## Point defects in crystals that contain carbon: calculated distance to the site's neighbours and density of states near the Fermi level

The distance to the site's neighbours and density of states near the Fermi level of 15 point defects in crystals that contain carbon were determined by PBEsol calculations in VASP and are presented below.

```
crystal    crystal structure                      defect  mean distance to neighbours (Å)  DOS within 0.4 eV of the Fermi level (states/eV per atom)
SnC                     P3m1                     16.7% N                           1.5127                                                      0.225
ZrTa7C8                 P2/m                     12.5% N                           2.2672                                                      0.304
Cr2AlC              P6_3/mmc  Zn-doped, cell of 32 atoms                           2.7283                                                      0.826
ZrTa3C4                 C2/m                     16.7% W                           2.2241                                                      0.318
WSiC2                   P3m1   B-doped, cell of 36 atoms                           1.9857                                                      0.268
MoC                  WC type                      25% Mn                           2.1193                                                      0.306
HfTaC2                P4/mmm                     6.25% N                           2.3016                                                      0.244
Ti2TaAlC2             P6_3mc                    16.7% Nb                           2.1399                                                      0.324
Nb2PC               P6_3/mmc  As-doped, cell of 32 atoms                           2.6127                                                      0.341
Si5C                    Imm2                       20% B                           2.0238                                                      0.087
Hf2SnC              P6_3/mmc   O-doped, cell of 32 atoms                           2.2953                                                      0.349
NbC                rock salt                    6.25% Cl                           2.5006                                                      0.328
Si2GeC                P6_3mc                    6.25% Ga                           2.1421                                                      0.167
Nb2InC              P6_3/mmc                    12.5% Cd                           3.0922                                                      0.423
Hf2TiCN2                P3m1   F-doped, cell of 24 atoms                           2.3571                                                      0.334
```

The distance to the site's neighbours ranges from 1.5127 Å for SnC with 16.7% N to 3.0922 Å for Nb2InC with 12.5% Cd. In general, the density of states near the Fermi level is higher where the distance to the site's neighbours is larger, although the relation is not strict.

This tendency is not without exceptions. Although HfTaC2 with 6.25% N has the larger distance to the site's neighbours (2.3016 Å against 2.1399 Å for Ti2TaAlC2 with 16.7% Nb), its density of states near the Fermi level of 0.244 states/eV per atom is lower than that of Ti2TaAlC2 with 16.7% Nb, 0.324 states/eV per atom. Averaged over the 3 crystals that contain niobium, the distance to the site's neighbours is 2.7352 Å. The other crystals average 2.1748 Å.